Table of distance to the site's neighbours, maximum gap near the Fermi level and change in volume per atom for point defects in crystals that contain gallium

The values in the following table are the distance to the site's neighbours, maximum gap near the Fermi level and change in volume per atom of 12 point defects in crystals that contain gallium. I obtained them from PBEsol calculations carried out in VASP.

| crystal | crystal structure | defect | mean distance to neighbours (Å) | max. gap near the Fermi level (eV) | change in volume (%) |
|---|---|---|---|---|---|
| Ga3In4AsP6 | Cm | 12.5% Pb | 2.68 | 0.20 | 1.68 |
| AlGa2In3P6 | P3m1 | 5.56% Ge | 2.56 | 0.26 | 0.49 |
| AlGa4P5 | I-4m2 | 10% Ge | 2.44 | 1.05 | 1.39 |
| Ga3AsP2 | P3m1 | Al-doped, cell of 24 atoms | 2.38 | 1.19 | 0.19 |
| Sc3GaN4 | Pmmm | 25% O | 2.23 | 0.75 | -1.09 |
| ScGaO3 | R3c | 25% Sn | 2.21 | 2.39 | 2.28 |
| AlGa3O6 | R3 | In-doped, cell of 40 atoms | 2.13 | 2.89 | 2.93 |
| GaAlN2 | P3m1 | Ge-doped, +1.6% biaxial strain in the (0001) plane, cell of 32 atoms | 1.97 | 2.24 | 0.79 |
| AlGa7N8 | Cm | 6.25% C | 1.96 | 1.77 | 0.65 |
| Al2Ga2SiO8 | Cm | 12.5% N | 1.87 | 1.70 | 2.17 |
| Al5GaN6 | P3m1 | 5% Si | 1.79 | 3.09 | 0.10 |
| AlGaO3 | C2/m | 16.7% Si | 1.67 | 3.06 | 0.63 |

Where one crystal has a larger maximum gap near the Fermi level than another, its distance to the site's neighbours is usually smaller. Compare ScGaO3 with 25% Sn and Al2Ga2SiO8 with 12.5% N. Although the maximum gap near the Fermi level of ScGaO3 with 25% Sn (2.39 eV) is larger than that of Al2Ga2SiO8 with 12.5% N (1.70 eV), the distance to the site's neighbours of ScGaO3 with 25% Sn (2.21 Å) is larger than that of Al2Ga2SiO8 with 12.5% N (1.87 Å). No crystal here exceeds the distance to the site's neighbours of Ga3In4AsP6 with 12.5% Pb, which is 2.68 Å, and none falls below that of AlGaO3 with 16.7% Si, which is 1.67 Å.